The energy above the bulk and ionisation energy shown here for 7 sheets that contain selenium were obtained by calculation, with rVV10 as the method and Quantum ESPRESSO as the program.

| crystal | form | energy above the bulk (J/m²) | ionisation energy (eV) |
|---|---|---|---|
| Ge2SeS | 4 layers | 0.52 | 4.94 |
| GeSe | 3 layers | 0.51 | 4.81 |
| MoSe2 | 4 layers | 0.49 | 5.22 |
| WSe2 | 2 layers | 0.48 | 5.12 |
| PbAs2Te2Se2 | single layer | 0.45 | 5.19 |
| PtGeSe2S2 | single layer | 0.45 | 6.09 |
| Sc2TeSe2 | 3 layers | 0.34 | 5.74 |

The highest energy above the bulk in the table belongs to Ge2SeS, at 0.52 J/m², and the lowest to Sc2TeSe2, at 0.34 J/m². On the whole, crystals with a higher energy above the bulk have a lower ionisation energy, though there are exceptions.

The tendency does not always hold. For Ge2SeS the energy above the bulk is 0.52 J/m², for GeSe it is 0.51 J/m². The ionisation energy of Ge2SeS is 4.94 eV, which is higher than the 4.81 eV of GeSe. Among the crystals, 3 contain germanium. Their mean energy above the bulk is 0.49 J/m², whereas that of the others is 0.44 J/m².